Here are 8 crystals of three elements, each with its bulk modulus, mean nearest-neighbour distance and shear modulus as calculated by Stillinger-Weber. The calculations were run in LAMMPS 22 Jul 2025.

```
crystal	structure	bulk modulus (GPa)	mean nearest-neighbour distance (Å)	shear modulus (GPa)
Zn4HgS5	R3m	79.97	2.3524	23.87
Zn2CdSe3	P3m1	62.08	2.4756	29.73
ZnCdSe2	P3m1	60.25	2.4941	30.09
Cd4HgS5	I-4	62.46	2.5276	37.69
CdHg2S3	Cmc2_1	65.90	2.5302	29.35
Hg6SeS5	P3m1	65.38	2.5423	23.18
Hg4SeS3	P-43m	63.72	2.5519	22.68
Hg5Te3Se2	Cm	45.71	2.6999	15.81
```

The shear modulus ranges from 15.81 GPa for Hg5Te3Se2 up to 37.69 GPa for Cd4HgS5. As a rule of thumb, the shear modulus runs against the mean nearest-neighbour distance here. A crystal whose mean nearest-neighbour distance is larger mostly has a shear modulus that is lower. One exception is Cd4HgS5. Its mean nearest-neighbour distance of 2.5276 Å is larger than the 2.3524 Å of Zn4HgS5, but its shear modulus, at 37.69 GPa, is higher than that of Zn4HgS5, at 23.87 GPa. Of the crystals in the table, 4 contain cadmium. Their mean shear modulus is 31.71 GPa, against 21.39 GPa for the others.